**Computed values of outward shift of the neighbours, maximum shift of a host atom and maximum gap near the Fermi level, point defects in crystals that contain silicon**

Listed below are the outward shift of the neighbours, maximum shift of a host atom and maximum gap near the Fermi level of 7 point defects in crystals that contain silicon, as calculated with PBEsol in GPAW.

\begin{tabular}{lrrrrr}
\hline
crystal & crystal structure & defect & mean outward shift of neighbours (Å) & max. shift of a host atom (Å) & max. gap near the Fermi level (eV) \\
\hline
Si3Ge & Cmcm & Si-on-Ge antisite, cell of 32 atoms & 0.0 & 0.038 & 0.4 \\
Si2Ge & P3m1 & Si-on-Ge antisite (site 2 of 4), cell of 36 atoms & 0.0 & 0.041 & 0.4 \\
Si9Ge & R3m & Ge-on-Si antisite (site 2 of 9), cell of 30 atoms & 0.0 & 0.040 & 0.4 \\
SiC & R3m & Si vacancy (site 3 of 5), cell of 39 atoms & 0.3 & 0.313 & 0.6 \\
Ge2SiN4 & P2\_1/m & N vacancy (site 3 of 4), cell of 27 atoms & -0.1 & 0.368 & 0.7 \\
SiSn3C4 & P-43m & Si-on-Sn antisite, cell of 32 atoms & -0.2 & 0.213 & 1.5 \\
Si3N4 & P31c & Si vacancy (site 2 of 2), cell of 27 atoms & 0.1 & 0.280 & 3.5 \\
\hline
\end{tabular}

On the whole, a larger maximum gap near the Fermi level tends to come with a larger maximum shift of a host atom. An exception: the Si-on-Sn antisite in SiSn3C4 has a maximum gap near the Fermi level of 1.5 eV and the Si vacancy in SiC one of 0.6 eV, so the maximum gap near the Fermi level of the Si-on-Sn antisite in SiSn3C4 is larger. Even so, the maximum shift of a host atom of the Si-on-Sn antisite in SiSn3C4 (0.213 Å) is smaller than that of the Si vacancy in SiC (0.313 Å). Compare the Si vacancy in Si3N4 with the N vacancy in Ge2SiN4 as well: with 3.5 eV against 0.7 eV, the Si vacancy in Si3N4 has the larger maximum gap near the Fermi level, but with 0.280 Å against 0.368 Å, its maximum shift of a host atom is smaller. The 4 crystals that contain germanium have a mean maximum gap near the Fermi level of 0.5 eV, while the others average 1.9 eV.